Calculated mean nearest-neighbour distance and in-plane Young's modulus of single layers

Data: mean nearest-neighbour distance and in-plane Young's modulus of 9 single layers, each value calculated in tblite with GFN1-xTB.

```
crystal   mean nearest-neighbour distance (Å)  in-plane Young's modulus (N/m)
GeSiC2                                   1.84                           119.4
WMoSe4                                   2.53                            90.1
Mo2SeS3                                  2.47                            77.8
Mo2Se3S                                  2.51                            75.3
Mo3Se5S                                  2.53                            75.0
Ti3SnS8                                  2.36                            58.9
PtS2                                     2.42                            50.8
Nb3Se2S4                                 2.46                            42.8
NbSeS                                    2.47                            38.4
```

The in-plane Young's modulus ranges from 38.4 N/m for NbSeS to 119.4 N/m for GeSiC2. No clear connection between the in-plane Young's modulus and the mean nearest-neighbour distance can be seen here.